Debye temperature, Poisson's ratio, maximum zone-centre phonon frequency without LO shift and volume per atom for a set of crystals of space group C2/m

The table lists the Debye temperature, Poisson's ratio, maximum zone-centre phonon frequency without LO shift and volume per atom of 12 crystals of space group C2/m. All values were calculated with PET-OMat-S in UPET 0.3.1.

| crystal | elastic Debye temperature (K) | Poisson's ratio | max. phonon at Γ, no LO shift (cm⁻¹) | volume per atom (Å³) |
|---|---|---|---|---|
| Ag2SnPbS4 | 196.3 | 0.3684 | 243.3 | 21.5 |
| TaAg5 | 208.7 | 0.3748 | 164.3 | 17.7 |
| Al2NiRh | 381.5 | 0.3517 | 359.2 | 13.5 |
| Sr3CdFe2O6 | 396.3 | 0.2713 | 528.2 | 14.9 |
| HfTiMo2Si4 | 414.8 | 0.3109 | 438.5 | 15.5 |
| Ge3C | 427.5 | 0.2236 | 885.9 | 17.3 |
| FeNi6 | 482.5 | 0.2691 | 285.4 | 10.9 |
| ZrTiCo4Si4 | 526.4 | 0.2871 | 504.1 | 13.2 |
| ZrTa4C5 | 560.0 | 0.2379 | 640.1 | 11.5 |
| Sc4In3N7 | 611.2 | 0.2453 | 586.5 | 12.2 |
| Zr4CN3 | 642.1 | 0.2462 | 579.2 | 12.4 |
| Sc4GaN5 | 753.1 | 0.2351 | 602.9 | 11.2 |

A higher maximum zone-centre phonon frequency without LO shift tended to go with a lower Poisson's ratio in this table. Not every pair followed it. HfTiMo2Si4 had a higher maximum zone-centre phonon frequency without LO shift than FeNi6 (438.5 cm⁻¹ against 285.4 cm⁻¹), but a Poisson's ratio of 0.3109, which was higher than the 0.2691 of FeNi6.

The maximum zone-centre phonon frequency without LO shift ranged from 164.3 cm⁻¹ for TaAg5 to 885.9 cm⁻¹ for Ge3C. Of the crystals in the table, 3 contain carbon. Their mean maximum zone-centre phonon frequency without LO shift was 701.7 cm⁻¹, against 412.5 cm⁻¹ for the others.